Crystals that contain nitrogen: bulk modulus, Young's modulus, maximum zone-centre phonon frequency without LO shift and formation energy

The bulk modulus, Young's modulus, maximum zone-centre phonon frequency without LO shift and formation energy of 8 crystals that contain nitrogen were obtained from SevenNet-l3i5 calculations run in SevenNet, and the results are tabulated here.

| crystal | structure | bulk modulus (GPa) | Young's modulus (GPa) | max. phonon at Γ, no LO shift (cm⁻¹) | formation energy (eV/atom) |
|---|---|---|---|---|---|
| Cr2CN | P4/mmm | 282 | 167 | 509.8 | -0.213 |
| V2N | I4_1/amd | 268 | 279 | 633.9 | -0.920 |
| Sc5InN6 | C2/m | 190 | 292 | 642.0 | -1.572 |
| TiAl3N4 | P-43m | 153 | 185 | 581.9 | -1.287 |
| Ti6NO | P-31c | 146 | 170 | 487.7 | -1.186 |
| SiGeSnN4 | Pm | 119 | 147 | 937.2 | -0.188 |
| Y4PN3 | Pm-3m | 113 | 191 | 407.2 | -1.455 |
| MgGaN | P4/nmm | 72 | 85 | 429.8 | -0.429 |

The formation energy ranged from -1.572 eV/atom for Sc5InN6 to -0.188 eV/atom for SiGeSnN4. In most cases, a higher Young's modulus went with a lower formation energy. V2N and TiAl3N4 went against this. With a Young's modulus of 279 GPa, V2N exceeded TiAl3N4, at 185 GPa, yet the formation energy of V2N was -0.920 eV/atom and thus higher than the -1.287 eV/atom of TiAl3N4.